This table covers 13 crystals that contain boron. The elastic constant C33, elastic constant C13 and minimum optical phonon frequency shown for each were calculated with SevenNet-l3i5, with SevenNet as the code.

```
crystal,C33 (GPa),C13 (GPa),min. optical phonon at Γ (cm⁻¹)
LaSiB12 (P4/mmm),370,66,-242.19
TmAg2B2C (I4/mmm),295,144,-33.93
AlAg2BSe4 (I-4),65,49,30.81
LaGa3B4O12 (R32),194,95,31.08
RbZn2BO3F2 (R32),18,10,37.00
B4SbAs5 (R3m),130,66,37.29
LiBSe2 (P3m1),102,23,81.93
AlBSbAs (R3m),133,44,86.99
NbMoB4 (P6/mmm),410,210,92.97
BSbO4 (I4_1/amd),575,138,167.16
ScBN2 (P3m1),324,109,179.70
InBN2 (R3m),462,125,184.59
AlBN2 (R3m),636,117,279.89
```

On the whole, the elastic constant C33 goes up with the elastic constant C13: where the elastic constant C13 is higher, the elastic constant C33 is mostly higher too. For TmAg2B2C against AlBN2 it works the other way: the higher elastic constant C13 belongs to TmAg2B2C (144 GPa against 117 GPa), but the elastic constant C33 of TmAg2B2C is lower (295 GPa against 636 GPa). Looking at the elastic constant C13, NbMoB4 comes out on top with 210 GPa, and RbZn2BO3F2 comes last with 10 GPa. A negative entry in the phonon frequencies above marks an imaginary frequency. Where one appears, the structure is not stable as given.